The table holds calculated lattice parameter c, lattice parameter b, density and volume per atom. It covers 6 crystals of space group C222_1 that contain oxygen. The calculations used PET-OMAD-S in UPET 0.3.1.

```
crystal,c (Å),b (Å),density (g/cm³),volume per atom (Å³)
TiO2,9.62,10.204,1.8,24.09
AlPO4,7.12,7.206,2.2,15.40
CO2,6.79,7.152,3.1,7.90
SiGeO4,7.00,7.074,3.1,14.60
GeO2,8.62,9.034,3.5,16.33
SnO2,9.67,9.796,3.7,22.31
```

The lattice parameter c is largest for SnO2, 9.67 Å, and smallest for CO2, 6.79 Å. As a rule, the lattice parameter c is larger where the volume per atom is larger. The rule is not strict. An exception: TiO2 has a larger volume per atom than SnO2 (24.09 Å³ against 22.31 Å³). Its lattice parameter c is smaller all the same (9.62 Å against 9.67 Å).